# Crystals that contain selenium: mean nearest-neighbour distance and effective electron mass

This table holds mean nearest-neighbour distance and effective electron mass for 8 crystals that contain selenium. The calculations used rev-vdW-DF2 as implemented in VASP 6.6.1. The column with mean atomic mass needs no calculation. The formula fixes it.

```
crystal     structure  mean nearest-neighbour distance (Å)  mean atomic mass (u)  electron mass (mₑ)
Sc2SeO2        I4/mmm                                 2.28                    40                 3.2
MnPSe3           C2/m                                 2.32                    65                 1.5
HgPbSe2           R3m                                 2.74                   141                 0.7
Sn3SeO6           P-1                                 1.94                    53                 0.7
WMo3Te6Se2       Pmm2                                 2.67                   116                 0.6
MoSeS          P6_3mc                                 2.46                    69                 0.6
WMoTe3Se         Pmm2                                 2.67                   124                 0.6
Ga3InSe4           Cm                                 2.50                    80                 0.1
```

- In most cases, the crystal with the larger mean nearest-neighbour distance also has the higher mean atomic mass.
- Not all crystals follow this. Sc2SeO2 has a larger mean nearest-neighbour distance than Sn3SeO6, 2.28 Å against 1.94 Å. Its mean atomic mass, 40 u, is still lower than the 53 u of Sn3SeO6.
- HgPbSe2 has the largest mean nearest-neighbour distance, at 2.74 Å. Sn3SeO6 has the smallest mean nearest-neighbour distance, at 1.94 Å.